The table below lists the product of resistivity and mean free path and lattice parameter a of 11 crystals of space group P-62m that contain tantalum. All values were calculated with PBEsol using the unnamed plane-wave code.

```
crystal  resistivity × mean free path (×10⁻¹⁶ Ω m²)   a (Å)
TaN                                          34.352  5.1785
Ta2NbN3                                      32.759  5.1842
TaAs                                         26.231  6.4309
Ta2VN3                                       25.139  5.0814
Ta2RuN3                                      14.653  5.1188
TaC                                          14.472  5.2440
Ta2WN3                                       11.819  5.1527
ScTa5                                        11.767  5.1122
Ta2MoN3                                      10.226  5.1462
TaMo2N3                                       8.157  4.9815
TaW2N3                                        7.558  4.9775
```

The lattice parameter a tends to be larger where the product of resistivity and mean free path is larger. Comparison of Ta2VN3 with Ta2WN3 shows a departure from this pattern. The product of resistivity and mean free path of Ta2VN3 is larger (25.139 ×10⁻¹⁶ Ω m² compared with 11.819 ×10⁻¹⁶ Ω m²), whereas its lattice parameter a is smaller (5.0814 Å compared with 5.1527 Å). A further exception is provided by TaN and TaAs. The larger product of resistivity and mean free path is found for TaN (34.352 ×10⁻¹⁶ Ω m² against 26.231 ×10⁻¹⁶ Ω m²), yet its lattice parameter a of 5.1785 Å is smaller than the 6.4309 Å obtained for TaAs.